The table lists static permittivity, refractive index and elastic constant C44 for 6 crystals that contain tantalum, calculated with PBEsol in the unnamed code.

```
crystal            static relative permittivity  long-wavelength refractive index  C44 (GPa)
Li2TaNbO6 (R3)                               41                              2.31       74.5
K2TaSbO6 (Fm-3m)                             20                              2.14      101.4
NaTaO2 (P6_3/mmc)                            10                              2.72       79.8
TaCu3Se4 (P-43m)                              8                              2.74       20.2
LiTaCu2S4 (P-42m)                             6                              2.24        5.8
Li3TaSe3S (R3m)                               4                              1.84       10.1
```

Crystals whose static permittivity is higher tend to have a higher elastic constant C44 as well. One case against the tendency is Li2TaNbO6 versus K2TaSbO6: static permittivity 41 against 20, but elastic constant C44 74.5 GPa against 101.4 GPa, so the elastic constant C44 of Li2TaNbO6 is lower. Mean elastic constant C44: 85.2 GPa for the 3 crystals that contain oxygen, 12.0 GPa for the others.